### Density and elastic constant C13 computed for crystals that contain niobium

The table below lists the density and elastic constant C13 of 7 crystals that contain niobium, calculated with PET-MAD-S 1.6 in UPET. The mean atomic mass was obtained from the formula and not from the calculations.

| crystal | structure | mean atomic mass (u) | density (g/cm³) | C13 (GPa) |
|---|---|---|---|---|
| HfTaNb2N4 | P-6m2 | 75.2 | 11.51 | 85 |
| ZrHf2Nb2N5 | I4mm | 70.4 | 10.23 | 99 |
| TaNbSi2 | P4/mmm | 82.5 | 8.20 | 39 |
| NbPtRh2 | P4/mmm | 123.5 | 13.86 | 176 |
| Hf2Nb2CN3 | R-3m | 74.6 | 10.81 | 169 |
| TaNb2Ru9 | P4/mmm | 106.4 | 12.14 | 215 |
| NbSi2 | P6_222 | 49.7 | 5.70 | 75 |

The elastic constant C13 ranges from 39 GPa for TaNbSi2 to 215 GPa for TaNb2Ru9. For most of the crystals, a higher density goes together with a higher elastic constant C13. Not all crystals follow this pattern. The density is higher for HfTaNb2N4 (11.51 g/cm³) than for ZrHf2Nb2N5 (10.23 g/cm³), whereas the elastic constant C13 of HfTaNb2N4 (85 GPa) is lower than that of ZrHf2Nb2N5 (99 GPa).